### Values of longitudinal speed of sound and Debye temperature for crystals of space group P3m1

Here 8 crystals of space group P3m1 are listed with longitudinal speed of sound and Debye temperature. These values were calculated in MACE with MACE-MPA-0.

| crystal | longitudinal speed of sound (km/s) | elastic Debye temperature (K) |
|---|---|---|
| Ti2CrCN2 | 9.1 | 833.81 |
| V2Si3C5 | 8.9 | 668.54 |
| TaCrWC | 4.7 | 322.77 |
| TiWN | 4.7 | 281.60 |
| MgZnSe2 | 4.4 | 254.00 |
| Mg4TeSe2S | 4.6 | 249.24 |
| AlGa5BiAs5 | 4.2 | 249.06 |
| SrZn2SbAs | 3.6 | 209.03 |

The Debye temperature and the longitudinal speed of sound tend to rise together in this table. Compare MgZnSe2 with Mg4TeSe2S. The Debye temperature of MgZnSe2 is higher: 254.00 K against 249.24 K. The longitudinal speed of sound of MgZnSe2 is lower: 4.4 km/s against 4.6 km/s. Averaged over the 3 crystals that contain carbon, the Debye temperature is 608.37 K. Averaged over the others, it is 248.59 K.